The table below lists the minimum direct gap, electron affinity and ionisation energy of 11 films that contain phosphorus, and every value in it was calculated with r2SCAN+rVV10 in VASP. The structures used here were not relaxed with the same method but had been relaxed beforehand with PBEsol.

| crystal | crystal structure | film | minimum direct gap (eV) | electron affinity (eV) | ionisation energy (eV) |
|---|---|---|---|---|---|
| In2SbP(11-20) | P3m1 | 6.6 Å | 1.3 | 4.4 | 5.226 |
| AlGaInP3(010) | Imm2 | 5.9 Å | 1.0 | 5.0 | 5.546 |
| AlGa4As4P(100) | I-4m2 | 8.0 Å | 1.6 | 4.1 | 5.367 |
| Al5As3P2(100) | I-4m2 | 4.0 Å | 2.5 | 3.7 | 5.949 |
| Ga2In2SbAsP2(11-20) | – | 8 Å, Sb at the surface | 1.8 | 3.7 | 5.249 |
| Mg2PCl(11-20) | P-6m2 | 11.2 Å | 2.1 | 3.1 | 5.119 |
| Al3Ga2AsP4(11-20) | R3m | 7.8 Å | 1.8 | 4.3 | 5.781 |
| Al2SbP(11-20) | R3m | 10.3 Å | 1.0 | 4.6 | 5.191 |
| InP(110) | zinc blende | 16.6 Å | 1.4 | 4.0 | 5.431 |
| ScPO4(110) | I4_1/amd | 7.0 Å | 4.8 | 3.5 | 8.185 |
| GaInSbP(11-20) | P3m1 | 8.4 Å | 1.3 | 3.9 | 5.037 |

- Reading down the column, we find that the electron affinity is largest for AlGaInP3(010), at 5.0 eV, and smallest for Mg2PCl(11-20), at 3.1 eV.
- The minimum direct gap and the electron affinity generally move in opposite directions here: where the minimum direct gap is larger, the electron affinity is usually smaller.
- The comparison of Al3Ga2AsP4(11-20) with GaInSbP(11-20) goes against the trend. Although Al3Ga2AsP4(11-20) has the larger minimum direct gap of the two, 1.8 eV rather than 1.3 eV, its electron affinity is larger: 4.3 eV against 3.9 eV.